**Films with (110) faces compared by electron affinity and minimum direct gap**

We start from 13 films with (110) faces. For each of them the table gives the electron affinity and minimum direct gap, calculated at the r2SCAN+D3(BJ) level with VASP. We did not relax the structures again, since they had already been relaxed with r2SCAN.

```json
[
  {"crystal": "Na3Sb(110)", "crystal structure": "Fm-3m", "film": "10.7 Å", "electron affinity (eV)": 2.682, "minimum direct gap (eV)": 0.675},
  {"crystal": "Mg2Si(110)", "crystal structure": "antifluorite", "film": "4.5 Å", "electron affinity (eV)": 3.035, "minimum direct gap (eV)": 0.847},
  {"crystal": "SnSeS(110)", "crystal structure": "Imma", "film": "10.6 Å", "electron affinity (eV)": 5.195, "minimum direct gap (eV)": 0.853},
  {"crystal": "InAs(110)", "crystal structure": "zinc blende", "film": "10.8 Å", "electron affinity (eV)": 4.144, "minimum direct gap (eV)": 0.949},
  {"crystal": "AlAs(110)", "crystal structure": "zinc blende", "film": "14.1 Å", "electron affinity (eV)": 4.391, "minimum direct gap (eV)": 1.715},
  {"crystal": "CuCl(110)", "crystal structure": "zinc blende", "film": "5.6 Å", "electron affinity (eV)": 3.716, "minimum direct gap (eV)": 1.990},
  {"crystal": "BaO2(110)", "crystal structure": "I4/mmm", "film": "16.0 Å", "electron affinity (eV)": 0.621, "minimum direct gap (eV)": 2.721},
  {"crystal": "AlN(110)", "crystal structure": "zinc blende", "film": "12.4 Å", "electron affinity (eV)": 2.587, "minimum direct gap (eV)": 3.570},
  {"crystal": "CsTlICl(110)", "crystal structure": "P4mm", "film": "6.8 Å", "electron affinity (eV)": 1.308, "minimum direct gap (eV)": 3.881},
  {"crystal": "NaH(110)", "crystal structure": "rock salt", "film": "6.8 Å", "electron affinity (eV)": 0.959, "minimum direct gap (eV)": 4.154},
  {"crystal": "Li2SiO3(110)", "crystal structure": "Cmc2_1", "film": "14.0 Å", "electron affinity (eV)": 1.035, "minimum direct gap (eV)": 5.066},
  {"crystal": "CsKF2(110)", "crystal structure": "P4/mmm", "film": "8.6 Å", "electron affinity (eV)": 0.349, "minimum direct gap (eV)": 5.184},
  {"crystal": "Na3BrCl2(110)", "crystal structure": "I4/mmm", "film": "8.6 Å", "electron affinity (eV)": 1.274, "minimum direct gap (eV)": 5.615}
]
```

Crystals with a larger electron affinity mostly have a smaller minimum direct gap, although this is a tendency rather than a strict rule. AlAs(110) and Na3Sb(110) go against this. The electron affinity is larger for AlAs(110) (4.391 eV) than for Na3Sb(110) (2.682 eV), whereas the minimum direct gap of AlAs(110), 1.715 eV, is larger than that of Na3Sb(110), 0.675 eV.